## The work function, mean nearest-neighbour distance, density of states near the Fermi level and surface energy of films with (001) faces

Calculations with r2SCAN, carried out in VASP, give the work function, mean nearest-neighbour distance, density of states near the Fermi level and surface energy of the 17 films with (001) faces listed below.

| crystal | crystal structure | film | work function (eV) | mean nearest-neighbour distance (Å) | DOS within 0.2 eV of the Fermi level (states/eV per atom) | surface energy (J/m²) |
|---|---|---|---|---|---|---|
| TaAg(001) | P4/nmm | 18.1 Å | 4.66 | 2.80 | 0.9 | 4.10 |
| TiTa2C3(001) | Immm | 14.0 Å | 4.00 | 2.17 | 0.3 | 3.82 |
| NiB(001) | Cmcm | 5.9 Å | 5.22 | 1.92 | 0.3 | 2.69 |
| TaC(001) | rock salt | 4.4 Å | 3.12 | 2.15 | 0.3 | 1.82 |
| PtSi(001) | Pnma | 11.8 Å | 4.84 | 2.40 | 0.3 | 1.60 |
| MoO2(001) | P4_2/mnm | 6.7 Å | 4.13 | 1.92 | 0.2 | 1.57 |
| MgAl2Cu(001) | Cmcm | 7.0 Å | 4.05 | 2.47 | 0.4 | 1.56 |
| ZrN(001) | rock salt | 13.7 Å | 2.11 | 2.24 | 0.3 | 1.55 |
| MnAl12(001) | Im-3 | 7.4 Å | 4.03 | 2.59 | 0.4 | 1.24 |
| PtGe(001) | Pnma | 12.1 Å | 4.70 | 2.48 | 0.3 | 1.24 |
| CuAg(001) | C2/m | 12.9 Å | 4.31 | 2.57 | 0.3 | 1.18 |
| Ti2NbWO8(001) | Immm | 3.4 Å | 4.89 | 1.92 | 0.5 | 1.13 |
| YbSi(001) | Cmcm | 11.5 Å | 3.48 | 2.72 | 0.2 | 0.95 |
| LaC2(001) | I4/mmm | 16.3 Å | 3.90 | 1.72 | 0.4 | 0.92 |
| Sr2CrO4(001) | I4/mmm | 18.8 Å | 3.08 | 2.10 | 0.4 | 0.70 |
| MgZn2(001) | C2/c | 4.8 Å | 3.95 | 2.74 | 0.4 | 0.59 |
| GaP(001) | rock salt | 7.6 Å | 5.10 | 2.52 | 0.5 | 0.52 |

At one end of the range lies TaAg(001), with a mean nearest-neighbour distance of 2.80 Å. At the other lies LaC2(001), with 1.72 Å. Within this set, the density of states near the Fermi level and the mean nearest-neighbour distance do not follow each other in any clear way.